Table of elastic constant C11, transverse speed of sound and elastic constant C12: crystals that contain chromium

For 9 crystals that contain chromium we have calculated the elastic constant C11, transverse speed of sound and elastic constant C12 with MACE-MPA-0, and the runs were done in MACE 0.3.16. The results are tabulated below. The mean atomic mass given in the table is simply taken from the formula of each crystal.

| crystal | structure | C11 (GPa) | mean atomic mass (u) | transverse speed of sound (km/s) | C12 (GPa) |
|---|---|---|---|---|---|
| CrBiO3 | R32 | 231 | 62 | 2.3 | 143 |
| LiCrRu2 | Heusler | 244 | 65 | 2.8 | 120 |
| Hf4CrN5 | I4/m | 384 | 84 | 2.9 | 167 |
| NbCr2WN2 | P4/nmm | 447 | 68 | 3.1 | 253 |
| TiCrCo4 | F-43m | 265 | 56 | 3.2 | 141 |
| ZrHfCrN3 | I4mm | 387 | 61 | 3.3 | 177 |
| CrAl5 | P6_322 | 153 | 31 | 3.8 | 61 |
| VCrCN | P4/mmm | 479 | 32 | 4.8 | 240 |
| CrB2 | P6_3/mmc | 597 | 25 | 6.4 | 172 |

Transverse speed of sound runs from 2.3 km/s for CrBiO3 up to 6.4 km/s for CrB2. There is a general tendency in the table for a higher transverse speed of sound to go with a lower mean atomic mass, although it does not hold for every pair. Hf4CrN5 goes against this: its transverse speed of sound is higher than that of CrBiO3 (2.9 km/s against 2.3 km/s), yet its mean atomic mass is higher (84 u against 62 u). Calculations of this kind do not show whether all of these crystals can be made, and some exist only on paper.